**Point defects in crystals that contain tellurium, calculated change in volume per atom and distance to the site's neighbours**

For 8 point defects in crystals that contain tellurium, change in volume per atom and distance to the site's neighbours were calculated with PBEsol, using GPAW 26.7.0.

| crystal | crystal structure | defect | change in volume (%) | mean distance to neighbours (Å) |
|---|---|---|---|---|
| Te4S5 | P1 | 25% Sb | −4.546 | 2.4974 |
| Cd2TeSe | R3m | P-doped, −2.4% biaxial strain in the (0001) plane, cell of 28 atoms | −1.071 | 2.4737 |
| LiTeH | Pmc2_1 | 25% P | −16.954 | 1.4468 |
| FeTe2 | Pnnm | 25% Co | 0.888 | 2.5404 |
| Li3TlTe3 | Pm-3m | Hg-doped, cell of 28 atoms | −1.326 | 2.8888 |
| Ba2TeS | R-3m | 25% As, −0.75% biaxial strain in the (0001) plane | 1.047 | 3.2577 |
| BaTe2 | I4/mcm | 25% Cs | 3.545 | 3.7500 |
| Ge3TeSeS | Cm | Sb-doped, cell of 24 atoms | −0.028 | 2.8293 |

- A larger distance to the site's neighbours is mostly found in crystals whose change in volume per atom is larger.
- Compare FeTe2 with 25% Co and Hg-doped Li3TlTe3: the change in volume per atom is larger for FeTe2 with 25% Co (0.888 %, against −1.326 %), but the distance to the site's neighbours is smaller (2.5404 Å, against 2.8888 Å).
- Of all crystals here, BaTe2 with 25% Cs has the largest change in volume per atom and LiTeH with 25% P the smallest.